### Point defects in crystals that contain sulfur: calculated outward shift of the neighbours, maximum shift of a host atom, maximum gap near the Fermi level and defect formation energy

This table lists 10 point defects in crystals that contain sulfur together with their outward shift of the neighbours, maximum shift of a host atom, maximum gap near the Fermi level and defect formation energy, each computed with PBEsol as implemented in Quantum ESPRESSO.

| crystal | crystal structure | defect | mean outward shift of neighbours (Å) | max. shift of a host atom (Å) | max. gap near the Fermi level (eV) | defect formation energy (eV) |
|---|---|---|---|---|---|---|
| Na6S2ClO8F | Fm-3m | Cl-on-S antisite, cell of 36 atoms | 0.13 | 0.126 | 3.11 | 9.478 |
| Sr2SnS4 | Ama2 | Sr vacancy (7-fold site), cell of 27 atoms | 0.02 | 1.509 | 1.54 | 6.077 |
| ZnS | R3m | S vacancy (site 3 of 5), cell of 39 atoms | -0.23 | 0.575 | 1.78 | 3.675 |
| LaAgSO | P4/nmm | Ag-on-S antisite, cell of 32 atoms | -0.01 | 0.103 | 1.59 | 3.268 |
| Cd3SeS2 | P31m | Se vacancy, cell of 35 atoms | -0.29 | 0.636 | 1.41 | 2.604 |
| Pb3SeS2 | P-3m1 | Pb vacancy (next to 3 S and 3 Se), cell of 23 atoms | 0.08 | 0.134 | 0.23 | 2.261 |
| CdZnS2 | R3m | S vacancy (next to 3 Cd and 1 Zn), cell of 27 atoms | -0.30 | 0.579 | 1.89 | 1.922 |
| Zn4Te2SeS | P-42m | Te-on-S antisite, cell of 32 atoms | 0.24 | 0.242 | 1.00 | 0.680 |
| CrAgS2 | R3m | Ag vacancy, cell of 27 atoms | 0.01 | 0.312 | 0.54 | 0.205 |
| Cd2SeS | R3m | Se-on-S antisite, cell of 28 atoms | 0.09 | 0.089 | 0.58 | 0.122 |

The Cl-on-S antisite in Na6S2ClO8F shows the largest maximum gap near the Fermi level of the set (3.11 eV). At the other end lies the Pb vacancy in Pb3SeS2, with 0.23 eV. In broad terms, the defect formation energy tends to be higher where the maximum gap near the Fermi level is larger. The S vacancy in CdZnS2 and the Sr vacancy in Sr2SnS4 run counter to this tendency. The maximum gap near the Fermi level of the S vacancy in CdZnS2 (1.89 eV) exceeds that of the Sr vacancy in Sr2SnS4 (1.54 eV), whereas the defect formation energy of the S vacancy in CdZnS2 (1.922 eV) is lower than that of the Sr vacancy in Sr2SnS4 (6.077 eV). Averaged over the 4 crystals that contain selenium, the maximum gap near the Fermi level is 0.80 eV. For the other crystals the mean is 1.74 eV.

Energies are quoted for neutral defects, with the pure elements serving as the reference for exchanged atoms.